## Crystals of space group P2/c that contain oxygen and their calculated volume per atom, lattice parameter b and lattice parameter c

For 18 crystals of space group P2/c that contain oxygen we calculated the volume per atom, lattice parameter b and lattice parameter c with CHGNet 0.3.0 in the chgnet package, and the table collects the results.

| crystal | volume per atom (Å³) | b (Å) | c (Å) |
|---|---|---|---|
| NbInO4 | 12.651 | 5.877 | 5.239 |
| TaInO4 | 12.525 | 5.875 | 5.230 |
| ScNbO4 | 12.083 | 5.800 | 5.163 |
| ZnWO4 | 11.564 | 5.797 | 5.052 |
| LuTaO4 | 12.633 | 5.794 | 5.250 |
| NbMnO4 | 11.470 | 5.782 | 5.047 |
| ZnTeO4 | 11.626 | 5.746 | 5.128 |
| ZrSnO4 | 14.544 | 5.722 | 6.038 |
| NiWO4 | 11.223 | 5.710 | 5.033 |
| ZrWO4 | 14.429 | 5.698 | 6.055 |
| NbFeO4 | 11.342 | 5.695 | 5.070 |
| ZnSeO4 | 10.590 | 5.681 | 4.844 |
| GdTaO4 | 13.012 | 5.605 | 5.410 |
| ZrTiO4 | 13.265 | 5.568 | 5.822 |
| YTaO4 | 12.716 | 5.558 | 5.372 |
| ZrGeO4 | 12.711 | 5.530 | 5.651 |
| DyTaO4 | 12.601 | 5.527 | 5.364 |
| TaAlO4 | 10.336 | 5.514 | 4.929 |

- In general, a larger volume per atom comes with a larger lattice parameter c in this table, with some exceptions.
- One pair that breaks the pattern is NbInO4 and DyTaO4. The volume per atom of NbInO4 is 12.651 Å³ and that of DyTaO4 is 12.601 Å³, yet the lattice parameter c of NbInO4, 5.239 Å, is smaller than the 5.364 Å of DyTaO4.
- The volume per atom is largest for ZrSnO4 (14.544 Å³) and smallest for TaAlO4 (10.336 Å³).